# The calculated formation energies of a set of crystals of space group P4/mmm

Using PBE in SIESTA 5.4.2, we calculated the formation energies of 9 crystals of space group P4/mmm, and the results are collected in the table below. The mean atomic mass in the table is not a calculated result, but follows directly from each formula.

```json
[
  {"crystal": "NbO2F", "formation energy (eV/atom)": -2.779, "mean atomic mass (u)": 35.98},
  {"crystal": "La2TiRuO6", "formation energy (eV/atom)": -2.753, "mean atomic mass (u)": 52.28},
  {"crystal": "HfTi2PbO6", "formation energy (eV/atom)": -2.502, "mean atomic mass (u)": 57.74},
  {"crystal": "Sr2RuSnO6", "formation energy (eV/atom)": -1.956, "mean atomic mass (u)": 49.10},
  {"crystal": "SrTi2SnS6", "formation energy (eV/atom)": -1.281, "mean atomic mass (u)": 49.44},
  {"crystal": "Cd2SeS", "formation energy (eV/atom)": -0.537, "mean atomic mass (u)": 83.96},
  {"crystal": "Mn6Cd2CN", "formation energy (eV/atom)": -0.111, "mean atomic mass (u)": 58.05},
  {"crystal": "FeNi2Mo", "formation energy (eV/atom)": -0.014, "mean atomic mass (u)": 67.30},
  {"crystal": "FeCo6Ni7", "formation energy (eV/atom)": 0.112, "mean atomic mass (u)": 58.59}
]
```

For formation energy, FeCo6Ni7 sits at the upper end of the table with 0.112 eV/atom and NbO2F at the lower end with -2.779 eV/atom. A higher formation energy tends to go with a higher mean atomic mass in this table.

The comparison of Sr2RuSnO6 with La2TiRuO6 goes against the trend. With -1.956 eV/atom to -2.753 eV/atom, Sr2RuSnO6 has the higher formation energy, but with 49.10 u to 52.28 u, its mean atomic mass is the lower of the two. The same thing happens with SrTi2SnS6 and HfTi2PbO6, whose formation energies are -1.281 eV/atom and -2.502 eV/atom respectively. Despite the higher formation energy, SrTi2SnS6 ends up with a mean atomic mass of 49.44 u, which is lower than the 57.74 u of HfTi2PbO6. The 4 crystals that contain oxygen have a mean formation energy of -2.498 eV/atom, against -0.366 eV/atom for the rest.